Crystals of four elements and their calculated minimum direct gaps

I used Quantum ESPRESSO with AM05 to calculate the minimum direct gaps of 11 crystals of four elements, and the table lists the results. Before these calculations, I relaxed the crystal structures with PBE. The mean atomic mass follows directly from the formula and does not depend on the calculations.

| crystal | structure | mean atomic mass (u) | minimum direct gap (eV) |
|---|---|---|---|
| Pb4TeSe2S | R3m | 143 | 0.5 |
| Zn4TeSe2S | Pm | 72 | 0.6 |
| Y4PClO4 | C2/m | 49 | 0.7 |
| ZrHfNi2Sn2 | R3m | 104 | 0.9 |
| BaSn2PbO6 | P4/mmm | 68 | 1.3 |
| Sc2AlBiO6 | R32 | 42 | 1.7 |
| Sc2AlInN4 | C2/m | 36 | 1.8 |
| TiSnPb2O6 | Pmm2 | 68 | 1.9 |
| LaAl2BiO6 | R32 | 50 | 2.7 |
| LaYSc2O6 | R32 | 41 | 3.9 |
| LaLuAl2O6 | R32 | 46 | 4.9 |

As a tendency, the mean atomic mass and the minimum direct gap run in opposite directions: the crystals whose mean atomic mass is higher mostly have a minimum direct gap that is smaller. LaAl2BiO6 does not fit this tendency: its mean atomic mass is higher than that of Sc2AlBiO6 (50 u against 42 u), yet its minimum direct gap is larger (2.7 eV against 1.7 eV). The minimum direct gap ranges from 0.5 eV for Pb4TeSe2S to 4.9 eV for LaLuAl2O6. The 3 crystals that contain lanthanum have a mean minimum direct gap of 3.8 eV, and the others one of 1.2 eV.